Table of density of states near the Fermi level and work function: films with (110) faces

Here you will find 9 films with (110) faces together with their density of states near the Fermi level and work function. Every value comes from a PBEsol calculation run in SIESTA. We started from structures that had been relaxed with PBE.

```json
[
  {"crystal": "HfTiCN(110)", "crystal structure": "P4/mmm", "film": "8.9 Å", "DOS within 0.2 eV of the Fermi level (states/eV per atom)": 0.2, "work function (eV)": 3.04},
  {"crystal": "MgPtSb(110)", "crystal structure": "half-Heusler", "film": "11.2 Å", "DOS within 0.2 eV of the Fermi level (states/eV per atom)": 0.4, "work function (eV)": 4.16},
  {"crystal": "HfTiSi2Ge2(110)", "crystal structure": "F222", "film": "4.4 Å", "DOS within 0.2 eV of the Fermi level (states/eV per atom)": 0.6, "work function (eV)": 4.32},
  {"crystal": "MnGa(110)", "crystal structure": "P4/mmm", "film": "15.3 Å", "DOS within 0.2 eV of the Fermi level (states/eV per atom)": 0.6, "work function (eV)": 4.46},
  {"crystal": "NbW6(110)", "crystal structure": "C2/m", "film": "13.2 Å", "DOS within 0.2 eV of the Fermi level (states/eV per atom)": 0.6, "work function (eV)": 4.34},
  {"crystal": "Fe3Co2Ni(110)", "crystal structure": "P4/mmm", "film": "4.1 Å", "DOS within 0.2 eV of the Fermi level (states/eV per atom)": 0.7, "work function (eV)": 4.66},
  {"crystal": "Hf4MnCuPt2(110)", "crystal structure": "–", "film": "9 Å, Mn at the surface", "DOS within 0.2 eV of the Fermi level (states/eV per atom)": 0.8, "work function (eV)": 3.66},
  {"crystal": "VNiPd(110)", "crystal structure": "Imm2", "film": "4.3 Å", "DOS within 0.2 eV of the Fermi level (states/eV per atom)": 1.0, "work function (eV)": 4.61},
  {"crystal": "Co2PdPt(110)", "crystal structure": "Pmmm", "film": "4.4 Å", "DOS within 0.2 eV of the Fermi level (states/eV per atom)": 1.4, "work function (eV)": 5.10}
]
```

- If you sort by density of states near the Fermi level, Co2PdPt(110) comes out on top with 1.4 states/eV per atom, while HfTiCN(110) sits at the bottom with 0.2 states/eV per atom.
- Looking at work function and density of states near the Fermi level side by side, most crystals with a larger work function also show a higher density of states near the Fermi level.
- The trend does not hold for MnGa(110) and Hf4MnCuPt2(110). MnGa(110) has a larger work function than Hf4MnCuPt2(110) (4.46 eV and 3.66 eV). Its density of states near the Fermi level of 0.6 states/eV per atom is still lower than the 0.8 states/eV per atom of Hf4MnCuPt2(110).